# Density of states near the Fermi level, distance to the site's neighbours and change in volume per atom of platinum-doped crystals

Given below are density of states near the Fermi level, distance to the site's neighbours and change in volume per atom of 8 platinum-doped crystals, as calculated with r2SCAN+SOC using the unnamed plane-wave code.

| crystal | crystal structure | defect | DOS within 0.4 eV of the Fermi level (states/eV per atom) | mean distance to neighbours (Å) | change in volume (%) |
|---|---|---|---|---|---|
| NbN | WC type | Pt-doped, cell of 36 atoms | 0.129 | 2.41 | 0.5 |
| AlCo2Si2 | P-3m1 | Pt-doped, cell of 30 atoms | 0.273 | 2.56 | 2.3 |
| WSi2 | I4/mmm | Pt-doped, cell of 48 atoms | 0.120 | 2.65 | 0.5 |
| Ta2Si | I4/mcm | Pt-doped, cell of 24 atoms | 0.511 | 2.65 | 1.4 |
| VIr | P4/mmm | Pt-doped, cell of 32 atoms | 1.007 | 2.71 | 0.2 |
| CuAu | P4/mmm | Pt-doped, cell of 32 atoms | 0.271 | 2.71 | −0.5 |
| W | bcc | Pt-doped, cell of 32 atoms | 0.466 | 2.78 | −0.1 |
| Nb3Au2 | I4/mmm | Pt-doped, cell of 25 atoms | 0.658 | 3.02 | −0.3 |

Pt-doped AlCo2Si2 has the largest change in volume per atom in the table, at 2.3 %. Pt-doped CuAu has the smallest, at −0.5 %. Where the distance to the site's neighbours is larger, the change in volume per atom is usually smaller.

Compare Pt-doped Ta2Si (distance to the site's neighbours 2.65 Å, change in volume per atom 1.4 %) with Pt-doped NbN (distance to the site's neighbours 2.41 Å, change in volume per atom 0.5 %). Pt-doped Ta2Si has the larger distance to the site's neighbours, yet the larger change in volume per atom. The 3 crystals that contain silicon have a mean change in volume per atom of 1.4 %, the others a mean of 0.0 %.